Calculated values of net spin moment per atom and work function are given for 11 films that contain germanium. All calculations were carried out in VASP at the PBEsol level.

| crystal | crystal structure | film | net moment per atom (μB) | work function (eV) |
|---|---|---|---|---|
| Fe3Ni3Ge2(111) | – | 8 Å, Ni at the surface | 0.9 | 4.84 |
| Fe3Os3Ge2(111) | – | 8 Å, Os at the surface | 0.9 | 4.79 |
| CoPdGe(100) | P4/nmm | 5.4 Å | 0.3 | 4.74 |
| MnNi2Ge(110) | Heusler | 6.1 Å | 1.1 | 4.66 |
| Mn3Ge(111) | Cu3Au type | 8.3 Å | 1.4 | 4.66 |
| MnCrAl2Ge2(100) | – | 8 Å, Cr at the surface | 0.7 | 4.55 |
| Co3PdRu3Si3Ge2(100) | – | 14 Å, Pd at the surface | 0.3 | 4.50 |
| TaVGe4(0001) | – | 9 Å, V at the surface | 0.3 | 4.49 |
| VGeSn(010) | Fdd2 | 11.2 Å | 0.2 | 4.33 |
| LaFeGe3(100) | I4mm | 8.6 Å | 0.2 | 3.95 |
| LuTi2Ge2Sb(100) | – | 7 Å, Lu at the surface | 0.1 | 3.35 |

The net spin moments per atom roughly follow the work functions, with the larger net spin moments per atom found mostly among the crystals of larger work function. Compare Fe3Ni3Ge2(111) and Mn3Ge(111): the work function is larger for Fe3Ni3Ge2(111) (4.84 eV against 4.66 eV), whereas the net spin moment per atom of Fe3Ni3Ge2(111) is smaller (0.9 μB against 1.4 μB). This does not follow the tendency.